## Computed distance to the site's neighbours, substitution energy and maximum gap near the Fermi level in point defects in crystals that contain phosphorus

The table below lists the distance to the site's neighbours, substitution energy and maximum gap near the Fermi level of 9 point defects in crystals that contain phosphorus, which I calculated with PBE in VASP.

```
crystal,crystal structure,defect,mean distance to neighbours (Å),substitution energy (eV),max. gap near the Fermi level (eV)
LiPF6,R-3,"Ge-doped, +3% biaxial strain in the (0001) plane, cell of 32 atoms",1.82,4.120,6.72
B2PN,Cm,"S-doped, cell of 24 atoms",1.94,2.176,0.74
B4P3N,P-43m,"Se-doped, cell of 32 atoms",2.07,2.286,0.70
AlGaIn4P6,Pm,"C-doped, cell of 24 atoms",2.17,3.295,0.59
GaAlP2,R3m,"Ge-doped, cell of 28 atoms",2.43,2.122,1.56
GaP,zinc blende,"As-doped, cell of 32 atoms",2.46,0.203,1.48
AlP,Imm2,"Ge-doped, +0.8% biaxial strain in the (110) plane, cell of 32 atoms",2.46,2.416,1.22
Al2AsP,P-4m2,"Ge-doped, cell of 32 atoms",2.47,1.888,0.96
Mg2PCl,R3m,"Se-doped, cell of 28 atoms",2.62,0.381,0.56
```

Of all the crystals in the table, Se-doped Mg2PCl came out with the largest distance to the site's neighbours, 2.62 Å, while Ge-doped LiPF6 came out with the smallest distance to the site's neighbours, 1.82 Å. There was a general tendency for a higher substitution energy to go with a smaller distance to the site's neighbours. C-doped AlGaIn4P6 and S-doped B2PN did not fit this. The substitution energy of C-doped AlGaIn4P6 was higher (3.295 eV against 2.176 eV), but its distance to the site's neighbours was larger, 2.17 Å against 1.94 Å. The defects were neutral, and their energies were for atoms exchanged with the pure elements.